Data brief: band gap and effective electron mass of crystals of space group P-1

Below are band gap and effective electron mass of 6 crystals of space group P-1. None of the values is measured. They were computed in CP2K with PBEsol. Mean atomic mass is derived from the formula. It is not an output of the calculations.

\begin{tabular}{lrrr}
\hline
crystal & band gap (eV) & electron mass (mₑ) & mean atomic mass (u) \\
\hline
Zn2PHO5 & 3.15 & 0.400 & 26.97 \\
SiGe2SnO8 & 1.24 & 0.218 & 35.00 \\
BiSbP2O10 & 1.18 & 1.226 & 39.48 \\
BiSbAs2O10 & 1.03 & 0.605 & 45.76 \\
ScTaO4 & 3.37 & 1.459 & 48.32 \\
Zn2PHSe5 & 1.37 & 1.179 & 61.96 \\
\hline
\end{tabular}

No crystal here exceeds ScTaO4 in effective electron mass, at 1.459 mₑ. None falls below SiGe2SnO8, at 0.218 mₑ. Sorting by effective electron mass roughly sorts by mean atomic mass too. The crystals with a larger effective electron mass mostly show a higher mean atomic mass. The trend fails for Zn2PHO5 and SiGe2SnO8. By effective electron mass, Zn2PHO5 is ahead: 0.400 mₑ against 0.218 mₑ. By mean atomic mass, the result is lower for Zn2PHO5: 26.97 u against 35.00 u.